### The minimum direct gap, ionisation energy and electron affinity of films that contain selenium, calculated

The table gives minimum direct gap, ionisation energy and electron affinity for 8 films that contain selenium, calculated with HISS+SOC in the unnamed code. Crystal structures were relaxed with HSE06 before these calculations.

| crystal | crystal structure | film | minimum direct gap (eV) | ionisation energy (eV) | electron affinity (eV) |
|---|---|---|---|---|---|
| Zn4CdTeSe4(11-20) | R3m | 4.1 Å | 3.51 | 6.561 | 3.05 |
| Ag2SnTe2Se(010) | Cmc2_1 | 6.7 Å | 1.80 | 5.879 | 4.13 |
| GaCdSbSe(11-20) | R3m | 15.1 Å | 1.62 | 5.400 | 3.78 |
| Bi2SeO6(110) | Ccce | 5.3 Å | 4.59 | 7.688 | 3.10 |
| ScInSe2(11-20) | R3m | 5.7 Å | 1.93 | 5.264 | 3.45 |
| Mg2ZnSe2S(100) | Cmc2_1 | 6.2 Å | 3.91 | 6.719 | 2.81 |
| Ag2SnSeS2(100) | Cmc2_1 | 18.3 Å | 1.96 | 6.213 | 4.25 |
| SrAgBiSe3(010) | P2_1/m | 4.2 Å | 2.39 | 5.881 | 3.52 |

Broadly, as the electron affinity rises here, the minimum direct gap falls. Ag2SnSeS2(100) and GaCdSbSe(11-20) are an exception. The electron affinity of Ag2SnSeS2(100), 4.25 eV, exceeds that of GaCdSbSe(11-20), 3.78 eV, yet the minimum direct gap of Ag2SnSeS2(100) is larger: 1.96 eV against 1.62 eV.